The effective electron mass, volume per atom, Poisson's ratio and effective hole mass of crystals that contain germanium

Using the unnamed code and r2SCAN, we calculated the effective electron mass, volume per atom, Poisson's ratio and effective hole mass for 16 crystals that contain germanium, and the table shows the results.

```
crystal      structure  electron mass (mₑ)  volume per atom (Å³)  Poisson's ratio  hole mass (mₑ)
HfGeO4          I4_1md               0.359                 10.99           0.2927             1.8
GeSnO4            Cmmm               0.223                 10.67           0.2808             1.4
HfGeO4            Cmmm               0.369                 10.95           0.2791             1.7
HfSiGeSnO8        Cmm2               0.360                 10.40           0.2767             1.6
Ti4Ni3PtGe4      P-43m               0.823                 15.51           0.2756             0.7
Cs2GePbI6        Fm-3m               0.146                 46.18           0.2754             0.1
TiGeO4            Cmmm               0.636                  9.88           0.2660             1.7
Zr3TiNi4Ge4      P-43m               0.753                 16.28           0.2542             0.6
Si9Ge2Sn          Fmm2               0.196                 22.77           0.2542             0.2
ZrTi3Ni4Ge4      P-43m               0.879                 15.30           0.2540             0.7
Ga4GeSb2Se       I-42m               0.028                 26.33           0.2420             0.1
K2GeSnSb2         P3m1               0.193                 34.53           0.2405             0.3
KGeSb           P6_3mc               0.085                 32.15           0.2332             0.3
ZnGeP2           P-4m2               0.171                 19.86           0.2330             0.2
Si4GeSn           P3m1               0.279                 22.80           0.2154             0.2
Si4Ge5Sn         I-4m2               0.286                 22.65           0.2069             0.1
```

No crystal in the table exceeds the Poisson's ratio of HfGeO4 (I4_1md), at 0.2927, and none falls below that of Si4Ge5Sn, at 0.2069. The effective hole mass generally follows the Poisson's ratio. Crystals with a higher Poisson's ratio mostly show a larger effective hole mass, even if not all of them do.

Cs2GePbI6 and K2GeSnSb2 go against this trend. Cs2GePbI6 has the higher Poisson's ratio (0.2754 against 0.2405), yet its effective hole mass is smaller, at 0.1 mₑ against 0.3 mₑ. Although the Poisson's ratio of HfSiGeSnO8 (0.2767) is close to that of Ti4Ni3PtGe4 (0.2756), the two differ clearly in effective hole mass: 1.6 mₑ for HfSiGeSnO8, 0.7 mₑ for Ti4Ni3PtGe4.